## The elastic constant C13 and lattice parameter a of crystals with the wurtzite structure

Listed below are 8 crystals with the wurtzite structure with their elastic constant C13 and lattice parameter a, each worked out in VASP with AM05.

| crystal | C13 (GPa) | a (Å) |
|---|---|---|
| PbS | 14 | 4.9660 |
| AlSb | 26 | 4.3580 |
| CdS | 42 | 4.1431 |
| MgS | 42 | 4.0374 |
| GaP | 34 | 3.8348 |
| ZnS | 43 | 3.7950 |
| GaN | 89 | 3.1805 |
| AlN | 108 | 3.1133 |

A higher elastic constant C13 mostly goes with a smaller lattice parameter a in this table, although the trend is not strict. Not all crystals follow this pattern. The elastic constant C13 is higher for CdS (42 GPa) than for GaP (34 GPa), whereas the lattice parameter a of CdS (4.1431 Å) is larger than that of GaP (3.8348 Å).